Using VASP with vdW-DF-cx, mean nearest-neighbour distance, density and band gap were calculated for 12 crystals that contain oxygen. The table gives the results. Unlike the other columns, the mean atomic mass needs no calculation, only the formula.

| crystal | mean atomic mass (u) | mean nearest-neighbour distance (Å) | density (g/cm³) | band gap (eV) |
|---|---|---|---|---|
| TaInPb2O6 (P4/mmm) | 80.62 | 2.157 | 9.684 | 1.466 |
| ScAuO2 (R-3m) | 68.48 | 2.060 | 8.312 | 1.809 |
| TaInSn2O6 (P4/mmm) | 62.92 | 2.148 | 7.642 | 1.489 |
| HfGeO3 (cubic perovskite) | 59.82 | 2.200 | 7.399 | 1.466 |
| LaNbO3 (cubic perovskite) | 55.96 | 2.197 | 6.949 | 0.000 |
| TaInGe2O6 (P4/mmm) | 53.70 | 2.119 | 6.740 | 0.720 |
| LiTaO3 (R3c) | 47.18 | 1.950 | 7.364 | 3.709 |
| ZnO (rock salt) | 40.69 | 2.142 | 6.878 | 0.878 |
| CoO (rock salt) | 37.47 | 2.081 | 6.902 | 0.000 |
| HfSi2GeO8 (Imm2) | 36.27 | 1.811 | 6.364 | 2.812 |
| SrCaTi2O6 (P4/mmm) | 31.94 | 2.093 | 4.541 | 1.839 |
| MgGeO3 (Cmcm) | 28.99 | 1.952 | 5.153 | 2.602 |

Crystals with a higher density mostly have a higher mean atomic mass as well, though not in every case. CoO and TaInGe2O6 go against this: CoO has the higher density (6.902 g/cm³ against 6.740 g/cm³), yet its mean atomic mass is lower, 37.47 u against 53.70 u. Each step down the group increases the density, as the series shows: TaInGe2O6 6.740 g/cm³, TaInSn2O6 7.642 g/cm³, TaInPb2O6 9.684 g/cm³.